For 12 crystals that contain oxygen I ran N12 calculations in VASP. The table gives the resulting volume per atom, maximum zone-centre phonon frequency without LO shift and band gap. The mean atomic mass follows from the formula alone.

```
crystal           structure  volume per atom (Å³)  mean atomic mass (u)  max. phonon at Γ, no LO shift (cm⁻¹)  band gap (eV)
CaO               rock salt                 13.45                 28.04                                   267            3.7
K2O                  rutile                 25.58                 31.40                                   274            0.7
As2SeO2              I4/mmm                 13.77                 52.16                                   441            0.0
BaSiO3     cubic perovskite                 10.62                 42.68                                   538            2.1
BaZn3O4                Cmmm                 15.43                 49.68                                   599            0.6
Mg2ZnCdO4              R-3m                 10.15                 36.30                                   610            2.0
LuAuO2             P6_3/mmc                 15.53                100.98                                   684            2.6
VO2                  rutile                  9.55                 27.65                                   694            0.0
BeCu3O4               P-43m                  9.83                 32.96                                   763            0.0
MgTiO3                  R3c                  9.98                 24.03                                   789            3.4
SrTiO3               I4/mcm                 11.70                 36.70                                   822            1.9
MgSiO3                  R3c                  8.18                 20.08                                   849            6.0
```

A higher maximum zone-centre phonon frequency without LO shift tends to go with a smaller volume per atom, though not in every case. Compare LuAuO2 and CaO. The maximum zone-centre phonon frequency without LO shift of LuAuO2 is higher (684 cm⁻¹ against 267 cm⁻¹), but its volume per atom, 15.53 Å³, is larger than that of CaO, 13.45 Å³. A further case is SrTiO3 and VO2. SrTiO3 has a higher maximum zone-centre phonon frequency without LO shift than VO2 (822 cm⁻¹ vs. 694 cm⁻¹), while its volume per atom is larger (11.70 Å³ vs. 9.55 Å³). Mean maximum zone-centre phonon frequency without LO shift: 749 cm⁻¹ for the 3 crystals that contain magnesium, 565 cm⁻¹ for the rest. The maximum zone-centre phonon frequency without LO shift ranges from 267 cm⁻¹ for CaO to 849 cm⁻¹ for MgSiO3.